Computed electron affinity and band gap for sheets that contain tellurium

Here we summarize SCAN calculations in VASP 6.6.1 of the electron affinity and band gap for 12 sheets that contain tellurium. All calculations start from structures relaxed with PBE.

| crystal | electron affinity (eV) | band gap (eV) |
|---|---|---|
| Sb2Te3 | 4.29 | 0.776 |
| Ge4Te3Se | 3.53 | 0.896 |
| Ge4TeSe3 | 3.45 | 1.099 |
| Bi2TeSe2 | 4.95 | 1.227 |
| GeTe | 3.49 | 0.893 |
| Mo2TeS3 | 4.00 | 1.567 |
| WMoTe4 | 3.72 | 1.166 |
| ScSbTe2Se | 4.26 | 1.220 |
| FePTe3 | 4.81 | 0.448 |
| Ge2TeSe | 3.43 | 1.043 |
| Sb2TeSe2 | 4.88 | 0.867 |
| BiSbTe3 | 4.54 | 0.783 |

Knowing the electron affinity of a crystal here tells you little about its band gap.